# A table of crystals that contain cobalt with their net spin moment per atom, Fermi velocity and degree of spin polarisation near the Fermi level

Below are the net spin moment per atom, Fermi velocity and degree of spin polarisation near the Fermi level of 8 crystals that contain cobalt. We calculated them with PBE, using FLEUR. Before these calculations, each crystal structure had been relaxed with PBEsol.

| crystal | net moment per atom (μB) | mean Fermi velocity (×10⁵ m/s) | degree of spin polarisation (%) |
|---|---|---|---|
| FeCo3 (Pmm2) | 1.8 | 2.237 | 52.49 |
| MnCo (Cmmm) | 1.7 | 2.680 | 10.31 |
| Co2NiPt (C2/m) | 1.1 | 3.047 | 67.05 |
| Co2CuRu (Imm2) | 0.8 | 2.211 | 11.10 |
| CoCu (R-3m) | 0.8 | 3.574 | 62.98 |
| CoAu2Rh (C2/m) | 0.6 | 2.824 | 61.42 |
| CoPtIrRu (P4mm) | 0.4 | 3.653 | 27.55 |
| ZnCo2As (Heusler) | 0.3 | 4.357 | 26.21 |

- FeCo3 has the largest net spin moment per atom in the table, at 1.8 μB. ZnCo2As has the smallest net spin moment per atom, at 0.3 μB.
- Compare the net spin moment per atom with the Fermi velocity. In most cases the crystal whose net spin moment per atom is larger has the lower Fermi velocity.
- MnCo and Co2CuRu break the pattern. With 1.7 μB against 0.8 μB, MnCo has the larger net spin moment per atom. Its Fermi velocity of 2.680 ×10⁵ m/s is higher than the 2.211 ×10⁵ m/s of Co2CuRu.